This entry collects volume per atom, density of states near the Fermi level and formation energy of 10 crystals that contain niobium. We calculated everything with PBEsol, using Quantum ESPRESSO.

| crystal | volume per atom (Å³) | DOS within 0.2 eV of the Fermi level (states/eV per atom) | formation energy (eV/atom) |
|---|---|---|---|
| NbPtRu2 (Heusler) | 14.86 | 1.3 | 0.01 |
| NbMo2 (CdI2 type) | 16.39 | 0.9 | 0.30 |
| Nb2VRu3Si3 (Amm2) | 14.09 | 0.8 | -0.63 |
| Nb2Se5 (P2/m) | 27.45 | 0.6 | -0.39 |
| NbW3 (Cmmm) | 16.04 | 0.4 | -0.05 |
| HfTaNbN3 (P3m1) | 10.76 | 0.4 | -1.43 |
| HfNb2N3 (I4/mmm) | 10.85 | 0.4 | -1.47 |
| ScNbSi4 (F222) | 15.02 | 0.4 | -0.57 |
| Sr2TiNbO6 (I4/m) | 12.34 | 0.2 | -3.14 |
| Ta3Nb2N5 (P-6m2) | 10.64 | 0.1 | -1.38 |

Roughly speaking, formation energy follows density of states near the Fermi level: a higher density of states near the Fermi level mostly goes with a higher formation energy. Compare Nb2VRu3Si3 with NbW3: density of states near the Fermi level is 0.8 states/eV per atom and 0.4 states/eV per atom, formation energy is -0.63 eV/atom and -0.05 eV/atom. So Nb2VRu3Si3 has the higher density of states near the Fermi level but the lower formation energy. Same story for HfNb2N3 versus Ta3Nb2N5. The density of states near the Fermi level of HfNb2N3 is higher, 0.4 states/eV per atom compared with 0.1 states/eV per atom, but its formation energy is lower, at -1.47 eV/atom against -1.38 eV/atom for Ta3Nb2N5. NbPtRu2 comes out with the highest density of states near the Fermi level, 1.3 states/eV per atom. The lowest density of states near the Fermi level belongs to Ta3Nb2N5, at 0.1 states/eV per atom. Among the crystals, 3 contain nitrogen. Their mean density of states near the Fermi level is 0.3 states/eV per atom, against 0.7 states/eV per atom for the remaining ones.